Here we gather the calculated distance to the site's neighbours, change in volume per atom and density of states near the Fermi level of 12 point defects in crystals that contain vanadium. Every value was obtained with PBE+D3(BJ) using GPAW 26.7.0.

```
crystal   crystal structure                                                                defect  mean distance to neighbours (Å)  change in volume (%)  DOS within 0.4 eV of the Fermi level (states/eV per atom)
VReS4                 P-6m2                                                              6.25% Sb                            2.825                 2.188                                                       0.59
VS2               CdI2 type                                                                25% Sb                            2.811                 9.664                                                       0.68
VBiSe4                P-6m2                                            Sn-doped, cell of 24 atoms                            2.770                -0.828                                                       0.59
VWTe2S2                P3m1                                                                25% Br                            2.705                -1.486                                                       0.54
VBiS4                 P-6m2                                            Pb-doped, cell of 24 atoms                            2.688                -4.128                                                       0.68
VWS4                  P-6m2                                                                25% As                            2.651                 1.519                                                       0.43
VSbSe4                P-6m2                                            Mo-doped, cell of 24 atoms                            2.554                -0.533                                                       0.54
V2SeS3                 P3m1                                                              16.7% Br                            2.505                 2.566                                                       0.45
VMoSe2S2              P-6m2  Sc-doped, +2.4% biaxial strain in the (0001) plane, cell of 24 atoms                            2.502                -1.734                                                       0.48
VInP2Br2              P-6m2                                                              12.5% Si                            2.459                -0.070                                                       0.55
VMoS4                 P-6m2                                             P-doped, cell of 24 atoms                            2.419                -1.124                                                       0.40
VBiC2                  P3m1                                                              12.5% Zr                            2.211                 2.821                                                       0.46
```

Crystals with a higher density of states near the Fermi level tend to have a larger distance to the site's neighbours as well, although this is a tendency rather than a strict rule. VInP2Br2 with 12.5% Si and VWS4 with 25% As run against this tendency. VInP2Br2 with 12.5% Si has the higher density of states near the Fermi level (0.55 states/eV per atom against 0.43 states/eV per atom), while its distance to the site's neighbours of 2.459 Å is smaller than the 2.651 Å of VWS4 with 25% As.